Crystals of space group Pm: mean nearest-neighbour distance, Debye temperature and Young's modulus

The table lists mean nearest-neighbour distance, Debye temperature and Young's modulus for 17 crystals of space group Pm. All values were calculated with MACE-MPA-0 in MACE 0.3.16.

| crystal | mean nearest-neighbour distance (Å) | elastic Debye temperature (K) | Young's modulus (GPa) |
|---|---|---|---|
| Sn2BiSb3Te8 | 3.05 | 122 | 24.85 |
| Mg2GaIn2Hg | 2.97 | 113 | 16.93 |
| SnPbTeS | 2.87 | 140 | 29.17 |
| Au3Pd5Sn8 | 2.77 | 180 | 60.71 |
| Mg3Zn4CdTe8 | 2.73 | 193 | 42.27 |
| Ni4CuAg7Sn4 | 2.70 | 192 | 55.92 |
| Al2Ni2CuAg5 | 2.66 | 258 | 82.71 |
| Cu5AgSn2 | 2.66 | 235 | 74.64 |
| Mg4TeSe2S | 2.57 | 252 | 43.02 |
| Ni3RuSiGe3 | 2.37 | 387 | 160.81 |
| NiPdSi2 | 2.35 | 432 | 170.84 |
| VCo3Ni2SiGe2 | 2.34 | 370 | 139.51 |
| TiNbWN3 | 2.15 | 590 | 386.01 |
| LuYSc2O6 | 2.10 | 463 | 159.16 |
| TiRuWN3 | 2.04 | 422 | 205.30 |
| Si3Sn3N8 | 1.82 | 460 | 138.57 |
| Si4GePbN8 | 1.78 | 536 | 175.65 |

- The highest Debye temperature is that of TiNbWN3, at 590 K. The lowest Debye temperature is that of Mg2GaIn2Hg, at 113 K.
- There is a tendency here. Crystals with a larger mean nearest-neighbour distance usually have a lower Debye temperature.
- Compare TiNbWN3 with Si3Sn3N8. TiNbWN3 has the larger mean nearest-neighbour distance (2.15 Å against 1.82 Å), but its Debye temperature is higher (590 K against 460 K).